The table lists Young's modulus and lattice parameter a for 16 crystals of space group R3. I calculated all values with LDA in the unnamed code.

```
crystal         Young's modulus (GPa)  a (Å)
ScAlGa2Se6                      72.29  6.465
ScAlGa2S6                       95.45  6.131
Si11Sn                         141.89  6.687
Si11Ge                         152.13  6.603
NaTaNbCuO6                     163.22  5.245
Si11C                          171.89  6.347
NaLiTaNbO6                     188.63  5.269
Na2Li2Ta3NbO12                 200.66  5.269
ScGaIn2O6                      200.91  5.277
YSc2AlO6                       218.87  5.246
Sc2AlInO6                      243.29  5.162
YScAl2O6                       245.10  5.142
AlGa2InO6                      260.90  5.016
ScAlGa2O6                      266.26  4.971
ScAl2GaO6                      286.46  4.907
YAl3O6                         287.29  4.979
```

YAl3O6 has the highest Young's modulus in the table, 287.29 GPa. ScAlGa2Se6 has the lowest, 72.29 GPa. Where the lattice parameter a is larger, the Young's modulus is mostly lower. ScGaIn2O6 and NaTaNbCuO6 go against this. ScGaIn2O6 has the larger lattice parameter a (5.277 Å against 5.245 Å), yet its Young's modulus is higher: 200.91 GPa against 163.22 GPa. A further case is Si11Sn and ScAlGa2Se6. Si11Sn has a larger lattice parameter a than ScAlGa2Se6 (6.687 Å vs. 6.465 Å), while its Young's modulus is higher (141.89 GPa vs. 72.29 GPa). Crystals that contain oxygen (11 of them) show a mean Young's modulus of 232.87 GPa. The others show 126.73 GPa.